We have now calculated the Young's modulus, elastic constant C12 and transverse speed of sound for 10 crystals that contain vanadium, using MACE-MPA-0 in MACE 0.3.16, and the results are collected in the table.

```
crystal        structure  Young's modulus (GPa)  C12 (GPa)  transverse speed of sound (km/s)
ZrHfVN3             I4mm                 290.77     173.53                               3.5
VPt3          Cu3Au type                 302.89     197.22                               2.6
VPtSi       half-Heusler                 116.17     173.28                               2.1
VBO3                R-3c                 196.89     185.93                               4.4
V13Ni3            P4/mmm                 154.87     162.87                               2.9
Ti3V3Si2Ge         P-62m                 201.10     101.95                               3.8
VCr2AlSe6             R3                  88.68      33.71                               2.6
TiVSi       half-Heusler                  45.33     103.80                               2.0
V7Ru               Im-3m                 176.87     148.63                               3.0
VCr2WN4             P3m1                 307.87     192.68                               3.6
```

Of the crystals in the table, VCr2WN4 has the highest Young's modulus, at 307.87 GPa, and TiVSi the lowest, at 45.33 GPa. Where the elastic constant C12 is higher, the Young's modulus is usually higher too. VPtSi and Ti3V3Si2Ge go against this. The elastic constant C12 of VPtSi is higher (173.28 GPa versus 101.95 GPa), but its Young's modulus, 116.17 GPa, is lower than the 201.10 GPa of Ti3V3Si2Ge. The mean Young's modulus is 120.87 GPa among the 3 crystals that contain silicon and 216.98 GPa among those that don't.